**Calculated band gap and electron affinity for films with (100) faces that contain phosphorus**

Below are 12 films with (100) faces that contain phosphorus. Their band gap and electron affinity come from calculations with HSE06@PBE, run in GPAW 26.7.0. Before these calculations, each structure had been relaxed with PBEsol.

| crystal | crystal structure | film | band gap (eV) | electron affinity (eV) |
|---|---|---|---|---|
| Ta3P3S2O13(100) | – | 10 Å, S at the surface | 2.819 | 4.15 |
| GaIn2P3(100) | I-4m2 | 6.1 Å | 1.007 | 4.56 |
| AlGa2In3P6(100) | C2 | 6.0 Å | 1.266 | 4.60 |
| AlGa2As2P(100) | I-4m2 | 4.0 Å | 2.425 | 3.41 |
| GaInP2(100) | Pmn2_1 | 10.0 Å | 1.683 | 3.98 |
| Ga2InP3(100) | I-4m2 | 7.9 Å | 1.800 | 3.83 |
| AlGa2AsP2(100) | I-4m2 | 5.9 Å | 0.888 | 4.81 |
| Ga2AsP(100) | Pmn2_1 | 3.9 Å | 2.378 | 3.43 |
| GaAlP2(100) | Pmn2_1 | 7.7 Å | 2.596 | 3.57 |
| Al5AsP4(100) | I-4 | 8.7 Å | 1.196 | 4.46 |
| Ga3As2P(100) | I-4m2 | 7.9 Å | 1.672 | 3.76 |
| Al5As4P(100) | I-4 | 8.9 Å | 0.448 | 4.49 |

On the whole, a larger band gap goes with a smaller electron affinity in this table. A few crystals may not follow this. The tendency does not hold everywhere. Take Ta3P3S2O13(100) and Ga2AsP(100). The band gap of Ta3P3S2O13(100) is 2.819 eV and that of Ga2AsP(100) is 2.378 eV, so Ta3P3S2O13(100) has the larger band gap. Even so, the electron affinity of Ta3P3S2O13(100) is larger than that of Ga2AsP(100), 4.15 eV compared with 3.43 eV. AlGa2In3P6(100) and Al5As4P(100) also go against the tendency. With 1.266 eV, the band gap of AlGa2In3P6(100) is larger than the 0.448 eV of Al5As4P(100). Its electron affinity, however, is larger, at 4.60 eV compared with 4.49 eV. For the electron affinity, the two ends of the range are AlGa2AsP2(100) and AlGa2As2P(100). AlGa2AsP2(100) sits at the top with 4.81 eV, and AlGa2As2P(100) sits at the bottom with 3.41 eV.